## Point defects in crystals that contain oxygen: calculated maximum atomic spin moment and maximum gap near the Fermi level

Using VASP, I obtained the maximum atomic spin moment and maximum gap near the Fermi level of 6 point defects in crystals that contain oxygen at the HLE16 level. These calculated values are listed in the table. I took the crystal structures from earlier relaxations performed with HSE06.

```
crystal,crystal structure,defect,max. spin moment of an atom (μB),max. gap near the Fermi level (eV)
SiO2,I-42d,"Zn-doped, cell of 24 atoms",0.421,6.238
NbGaO4,C2/m,25% Zn,0.673,2.963
Al4Bi2O9,Pbam,"Ge-doped, cell of 30 atoms",0.453,2.147
InGaZnO4,R3m,"Mn-doped, cell of 28 atoms",4.628,2.080
MgTi2O5,Cmcm,"P-doped, cell of 48 atoms",0.484,1.222
CaTiO3,Pnma,"P-doped, cell of 40 atoms",0.437,0.678
```

In this table I find no clear relation between the maximum atomic spin moment and the maximum gap near the Fermi level.